For 16 sheets that contain sulfur, the minimum direct gap, ionisation energy and electron affinity were calculated with HSE06@PBE, using GPAW, and are collected in the table that follows. The geometries were not optimized anew: they had been relaxed beforehand with r2SCAN+D3(BJ).

\begin{tabular}{lrrrr}
\hline
crystal & form & minimum direct gap (eV) & ionisation energy (eV) & electron affinity (eV) \\
\hline
PtSn2S6 & 2 layers & 2.545 & 6.90 & 4.612 \\
SrBiS2F & 2 layers & 1.061 & 5.42 & 4.337 \\
GeSnS4 & 2 layers & 2.515 & 6.53 & 4.280 \\
Zr3Se2S4 & 2 layers & 2.324 & 6.62 & 4.787 \\
HfSn2S6 & single layer & 2.457 & 7.21 & 5.274 \\
W2SeS3 & single layer & 2.295 & 5.71 & 3.411 \\
GaS & parallel, S over Ga & 3.197 & 6.43 & 3.572 \\
Hf2SnS6 & 2 layers & 2.454 & 7.13 & 5.275 \\
Bi2S3 & parallel, S over Bi & 1.475 & 6.57 & 5.094 \\
ZrSn2S6 & 2 layers & 2.296 & 7.21 & 5.322 \\
WS3 & single layer & 1.635 & 5.92 & 4.289 \\
Bi2Te2S & turned 180°, Te over S & 1.110 & 5.43 & 4.361 \\
As2S3 & 2 layers & 3.110 & 6.44 & 3.482 \\
HfPtS4 & single layer & 2.066 & 6.55 & 4.947 \\
HfS2 & 2 layers & 3.062 & 6.92 & 4.757 \\
HfSn3S8 & single layer & 1.905 & 7.39 & 5.536 \\
\hline
\end{tabular}

Of the crystals in the table, HfSn3S8 has the highest ionisation energy, at 7.39 eV, and SrBiS2F the lowest, at 5.42 eV. A larger electron affinity is generally accompanied by a higher ionisation energy in this table. Consider, as a counterexample, SrBiS2F and As2S3. The electron affinity is 4.337 eV for SrBiS2F and 3.482 eV for As2S3, whereas the ionisation energy is 5.42 eV and 6.44 eV, so the ionisation energy of SrBiS2F is lower despite its larger electron affinity. The electron affinity hardly distinguishes SrBiS2F (4.337 eV) from GeSnS4 (4.280 eV). The ionisation energy, however, does: 5.42 eV for SrBiS2F, 6.53 eV for GeSnS4. If we separate the 3 crystals that contain bismuth from the rest, we find a mean ionisation energy of 5.81 eV for them and of 6.69 eV for the others.